Results for crystals that contain titanium: density and volume per atom

The table lists the density and volume per atom of 10 crystals that contain titanium, calculated with r2SCAN in VASP 6.6.1. The values of mean atomic mass were taken from the formulas and were not part of the computed results.

\begin{tabular}{lrrrr}
\hline
crystal & structure & density (g/cm³) & volume per atom (Å³) & mean atomic mass (u) \\
\hline
Ti4Ni3IrSi4 & Pm & 6.950 & 13.381 & 56.01 \\
Ti2GeC & P6\_3/mmc & 5.621 & 13.322 & 45.09 \\
ZrTi3Pd4Sn4 & P-43m & 7.810 & 20.116 & 94.61 \\
SrCaZrTiO6 & F-43m & 4.681 & 12.870 & 36.28 \\
Ti2Cr2CuAgS8 & Imm2 & 4.058 & 18.345 & 44.83 \\
CaLa2TiO6 & R-3 & 5.617 & 13.652 & 46.18 \\
TiVMoSi6 & P2 & 5.049 & 13.274 & 40.36 \\
Ti3Cu2Ag & Pmmn & 6.952 & 15.070 & 63.09 \\
Rb2NaTi2AgO6 & C2 & 4.482 & 15.238 & 41.13 \\
Ti3SiC2 & P6\_3/mmc & 4.498 & 12.041 & 32.62 \\
\hline
\end{tabular}

When the crystals were compared pairwise, the one with the larger volume per atom usually also had the higher mean atomic mass. An exception was Ti2Cr2CuAgS8, whose volume per atom of 18.345 Å³ exceeded the 13.381 Å³ of Ti4Ni3IrSi4, while its mean atomic mass of 44.83 u was lower than the 56.01 u of Ti4Ni3IrSi4. An additional deviation was observed between Rb2NaTi2AgO6 and Ti2GeC. Compared with Ti2GeC, Rb2NaTi2AgO6 showed a larger volume per atom (15.238 Å³ against 13.322 Å³), while its mean atomic mass was lower (41.13 u against 45.09 u). A mean volume per atom of 12.899 Å³ was found for the 3 crystals that contain silicon, against 15.516 Å³ for the others.